**Calculated density of states near the Fermi level, lattice parameter c and volume per atom of crystals of space group Pmn2_1**

Here is what I got for 14 crystals of space group Pmn2_1. The table lists their density of states near the Fermi level, lattice parameter c and volume per atom, all calculated with PBEsol in Quantum ESPRESSO 7.5.

```
crystal  DOS within 0.2 eV of the Fermi level (states/eV per atom)  c (Å)  volume per atom (Å³)
NbHN                                                          0.70  4.740                   9.2
NbNCl                                                         0.41  5.004                  20.5
HfTiN                                                         0.45  5.069                  13.6
HfTiSiC                                                       0.34  5.095                  13.5
TiNiGe2                                                       0.41  5.123                  14.3
ZrPtSi2                                                       0.28  5.289                  15.4
Hf2GaSi                                                       0.45  5.298                  17.4
HfNiGe2                                                       0.38  5.401                  15.6
InNi2Sb                                                       0.39  5.474                  16.0
GaNi2Sb                                                       0.31  5.834                  14.7
NiPtGe2                                                       0.32  5.950                  14.7
InPt2As                                                       0.30  6.089                  17.7
CoIrSi2                                                       0.39  6.190                  12.7
PdPtSn2                                                       0.25  6.323                  19.1
```

Crystals with a larger lattice parameter c mostly have a lower density of states near the Fermi level, though not in every case. It doesn't hold for every pair. For CoIrSi2 I get a lattice parameter c of 6.190 Å and a density of states near the Fermi level of 0.39 states/eV per atom, for ZrPtSi2 a lattice parameter c of 5.289 Å and a density of states near the Fermi level of 0.28 states/eV per atom, so CoIrSi2 has the larger lattice parameter c but its density of states near the Fermi level is higher.